Data on films with (11-20) faces: work function and density of states near the Fermi level

For 11 films with (11-20) faces, the work function and density of states near the Fermi level were calculated with LDA using GPAW, and the results are given below. Structures used here come from an earlier relaxation with PBE.

```
crystal           crystal structure                    film  work function (eV)  DOS within 0.2 eV of the Fermi level (states/eV per atom)
Ni4As2IBr(11-20)                  –  8 Å, Br at the surface               5.446                                                        0.8
Ir(11-20)                       hcp                   6.9 Å               5.313                                                        1.7
CuPt(11-20)                    R-3m                   4.1 Å               5.248                                                        1.3
PdTe(11-20)               NiAs type                   8.4 Å               5.117                                                        0.5
PdTeSe(11-20)                  P3m1                   9.8 Å               4.916                                                        0.3
AuPdSn2(11-20)                P-3m1                   8.4 Å               4.770                                                        0.5
TiNiSi4(11-20)                 R-3m                   7.3 Å               4.758                                                        0.5
MoC(11-20)                  WC type                   5.8 Å               4.575                                                        0.6
Mo2N(11-20)                    R-3m                   7.3 Å               4.471                                                        0.9
NbN(11-20)                  WC type                   5.9 Å               4.290                                                        0.7
SrCaMg2(11-20)                    –  7 Å, Sr at the surface               2.542                                                        1.0
```

The density of states near the Fermi level and the work function show no clear relation in this table. The 3 crystals that contain palladium have a mean density of states near the Fermi level of 0.4 states/eV per atom, the others one of 0.9 states/eV per atom.